### Results for crystals that contain oxygen: band gaps

Listed here are the band gaps of 8 crystals that contain oxygen, as obtained from PBE calculations run in FLEUR MaX-R8.1. All structures come from a preceding relaxation carried out with PBEsol. Unlike the other columns, the mean atomic mass is taken from the formula, not from the calculations.

| crystal | structure | mean atomic mass (u) | band gap (eV) |
|---|---|---|---|
| ReWO6 | P4/mmm | 58.3 | 0.00 |
| Zn2SeO | P-4m2 | 56.4 | 0.00 |
| MnO2 | rutile | 29.0 | 0.00 |
| CuBiO2 | P4mm | 76.1 | 0.00 |
| Cu7AgO4 | P2/m | 51.4 | 0.58 |
| MgZn2CdO4 | Pm | 41.4 | 0.74 |
| ZrSiGeSnO8 | Pm | 36.6 | 1.91 |
| MgO | wurtzite | 20.2 | 3.50 |

Crystals with a higher mean atomic mass mostly have a smaller band gap. One exception is Cu7AgO4. Its mean atomic mass is higher than that of MnO2 (51.4 u against 29.0 u), and still its band gap, at 0.58 eV, is larger than that of MnO2, at 0.00 eV.